# Crystals with the zinc-blende structure: density and lattice parameter a

Given below are density and lattice parameter a of 14 crystals with the zinc-blende structure, as calculated with SevenNet-0 using SevenNet. The mean atomic mass is given by the chemical formula alone and was not calculated.

```
crystal  density (g/cm³)  mean atomic mass (u)  a (Å)
BeO                2.972                 12.51   3.82
FeN                6.130                 34.93   4.23
MgO                2.717                 20.15   4.62
ZnO                5.442                 40.69   4.63
BAs                5.099                 42.87   4.82
BSb                5.993                 66.28   5.28
PtSi               9.126                111.58   5.46
BeTe               4.985                 68.31   5.67
CuBr               5.152                 71.72   5.70
InGe               5.142                 93.72   6.23
TiTe               4.487                 87.73   6.38
CdTe               5.471                120.00   6.63
TeSe               4.529                103.29   6.72
SnSb               5.111                120.23   6.79
```

- SnSb has the largest lattice parameter a in the table, at 6.79 Å. BeO has the smallest, at 3.82 Å.
- A higher mean atomic mass mostly goes with a larger lattice parameter a here.
- Compare PtSi (mean atomic mass 111.58 u, lattice parameter a 5.46 Å) with TiTe (mean atomic mass 87.73 u, lattice parameter a 6.38 Å). PtSi has the higher mean atomic mass, yet the smaller lattice parameter a.
- The 3 crystals that contain oxygen have a mean lattice parameter a of 4.36 Å, the others a mean of 5.81 Å.